### Results for crystals that contain bismuth: volume per atom and elastic constant C11

The table lists the volume per atom and elastic constant C11 of 12 crystals that contain bismuth, calculated with PBE+D3(BJ) in the unnamed plane-wave code.

```json
[
  {"crystal": "YBiS2O", "structure": "P4/nmm", "volume per atom (Å³)": 21.1, "C11 (GPa)": 154},
  {"crystal": "CuBiO2", "structure": "P4mm", "volume per atom (Å³)": 14.2, "C11 (GPa)": 137},
  {"crystal": "LaBiTe2O", "structure": "P4/nmm", "volume per atom (Å³)": 28.7, "C11 (GPa)": 106},
  {"crystal": "BiSbS3", "structure": "R3m", "volume per atom (Å³)": 24.6, "C11 (GPa)": 97},
  {"crystal": "BiPTe2Se", "structure": "R3m", "volume per atom (Å³)": 27.1, "C11 (GPa)": 96},
  {"crystal": "BiSbTe2Se", "structure": "R3m", "volume per atom (Å³)": 30.6, "C11 (GPa)": 83},
  {"crystal": "Bi2Te2S", "structure": "R-3m", "volume per atom (Å³)": 30.6, "C11 (GPa)": 82},
  {"crystal": "Bi4Te3Se3", "structure": "R-3m", "volume per atom (Å³)": 30.8, "C11 (GPa)": 81},
  {"crystal": "BiSbTe2S", "structure": "R3m", "volume per atom (Å³)": 29.7, "C11 (GPa)": 81},
  {"crystal": "Bi3Te2S", "structure": "P-3m1", "volume per atom (Å³)": 31.2, "C11 (GPa)": 80},
  {"crystal": "Bi3Te2Se", "structure": "P-3m1", "volume per atom (Å³)": 32.1, "C11 (GPa)": 79},
  {"crystal": "BiSbTe3", "structure": "R3m", "volume per atom (Å³)": 32.6, "C11 (GPa)": 78}
]
```

A tendency is seen for the volume per atom to be smaller where the elastic constant C11 is higher. An exception to this tendency is BiSbTe2Se: its elastic constant C11 is higher than that of BiSbTe2S (83 GPa against 81 GPa), yet its volume per atom is larger (30.6 Å³ against 29.7 Å³). A mean volume per atom of 30.4 Å³ is obtained for the 9 crystals that contain tellurium, compared with 20.0 Å³ for the others. Of all entries, BiSbTe3 has the largest volume per atom, at 32.6 Å³, and CuBiO2 the smallest, at 14.2 Å³.